## Volume per atom and density of crystals that contain lead

The table below lists the volume per atom and density of 6 crystals that contain lead, calculated with PBEsol+SOC in VASP 6.6.1. The mean atomic mass in the table was taken from the formula, not calculated.

```
crystal  structure  volume per atom (Å³)  density (g/cm³)  mean atomic mass (u)
SnPb3        I-42d                 30.38            10.12                 185.1
PbTe     rock salt                 33.29             8.35                 167.4
ZnPbTe2      P-4m2                 36.04             6.08                 131.9
LiRuPb2    Heusler                 18.70            11.60                 130.6
SnPbTe2       R-3m                 32.18             7.50                 145.3
Sn3Pb        I-42d                 28.19             8.30                 140.8
```

The density and the volume per atom mostly moved in opposite directions: where the density was higher, the volume per atom was usually smaller. Comparing SnPb3 with Sn3Pb gave an exception. SnPb3 had a higher density, 10.12 g/cm³ against 8.30 g/cm³, and still a volume per atom that was larger, 30.38 Å³ against 28.19 Å³. SnPb3 came out denser than Sn3Pb despite taking more volume per atom. The reason was its higher mean atomic mass, 185.1 u compared with 140.8 u. We split the table into the 3 crystals that contain tellurium and the rest. Their mean densities were 7.31 g/cm³ and 10.01 g/cm³. The highest density in the table was found for LiRuPb2, at 11.60 g/cm³. The lowest density was that of ZnPbTe2, at 6.08 g/cm³.